## Computed outward shift of the neighbours, defect formation energy, maximum shift of a host atom and density of states near the Fermi level for point defects in crystals that contain hafnium

The table lists the outward shift of the neighbours, defect formation energy, maximum shift of a host atom and density of states near the Fermi level of 10 point defects in crystals that contain hafnium, calculated with r2SCAN in VASP 6.6.1.

```
crystal     crystal structure                                                      defect  mean outward shift of neighbours (Å)  defect formation energy (eV)  max. shift of a host atom (Å)  DOS within 0.4 eV of the Fermi level (states/eV per atom)
ZrHfTa2Si4               Pmm2           Hf-on-Ta antisite (site 1 of 2), cell of 32 atoms                                  0.04                        -0.276                          0.117                                                      0.434
ZrHfSe4                  R-3m  Se vacancy (next to 3 Hf, 3 Se and 1 Zr), cell of 23 atoms                                 -0.22                        -0.217                          0.723                                                      0.366
HfV2              cubic Laves                          V-on-Hf antisite, cell of 24 atoms                                 -0.08                         0.490                          0.100                                                      2.015
HfH2                   I4/mmm                                 H vacancy, cell of 47 atoms                                 -0.03                         0.620                          0.050                                                      0.192
HfNi4As2             P4_2/mnm                         Ni-on-Hf antisite, cell of 28 atoms                                 -0.02                         2.491                          0.277                                                      0.676
HfTi2NbSi8                 Pm                  Ti vacancy (site 1 of 2), cell of 23 atoms                                 -0.08                         2.538                          0.130                                                      0.231
HfTi5N6                  P2/m                  Ti vacancy (site 3 of 3), cell of 23 atoms                                  0.09                         3.016                          0.116                                                      0.354
SrHfSb2                  R-3m                                Hf vacancy, cell of 27 atoms                                  0.01                         3.667                          0.094                                                      0.385
Hf4CN3                   R-3m          Hf vacancy (next to 3 C and 3 N), cell of 31 atoms                                  0.10                         4.538                          0.124                                                      0.226
Zr2HfCN2                 P3m1          Zr vacancy (next to 3 C and 3 N), cell of 23 atoms                                  0.10                         4.741                          0.137                                                      0.167
```

The 3 crystals that contain nitrogen have a mean outward shift of the neighbours of 0.10 Å, the others one of -0.05 Å. The defect formation energy and the outward shift of the neighbours tend to increase together across the table. The tendency does not hold for the Ti vacancy in HfTi2NbSi8 and the Hf-on-Ta antisite in ZrHfTa2Si4: the defect formation energy of the Ti vacancy in HfTi2NbSi8 is higher (2.538 eV against -0.276 eV), but its outward shift of the neighbours, -0.08 Å, is smaller than that of the Hf-on-Ta antisite in ZrHfTa2Si4, 0.04 Å.

All defects are taken as neutral, with energies for atoms exchanged with the pure elements.